For this exercise we took 11 crystals of three elements and calculated their minimum direct gaps with PBEsol+D3(BJ), using SIESTA. The results are in the table. Before these calculations, the crystal structures had been relaxed with r2SCAN+D3(BJ). We did not calculate the mean atomic mass. It came straight from the formula of each crystal.

| crystal | structure | mean atomic mass (u) | minimum direct gap (eV) |
|---|---|---|---|
| AlB3N4 | Imm2 | 14 | 2.820 |
| B2PN | Cmm2 | 17 | 1.026 |
| GaInS3 | Cmc2_1 | 56 | 1.860 |
| Ga4SeS3 | Cm | 57 | 1.371 |
| Ga2SeS | P-3m1 | 63 | 1.258 |
| Ge3As2P | C2/m | 66 | 0.493 |
| In2SeS | Cm | 85 | 1.432 |
| GaInSe2 | P-6m2 | 86 | 0.540 |
| In4Se3S | Pm | 91 | 0.440 |
| In2TeSe | R3m | 109 | 0.217 |
| Bi3SbTe6 | Cm | 151 | 0.356 |

When we sorted the crystals by minimum direct gap, the mean atomic mass mostly went the other way: where the minimum direct gap was larger, the mean atomic mass was usually lower. The trend breaks for In2SeS and B2PN. Although the minimum direct gap of In2SeS is larger (1.432 eV, compared with 1.026 eV for B2PN), the mean atomic mass of In2SeS is higher (85 u, compared with 17 u). The largest minimum direct gap in the table belonged to AlB3N4, with 2.820 eV, and the smallest to In2TeSe, with 0.217 eV.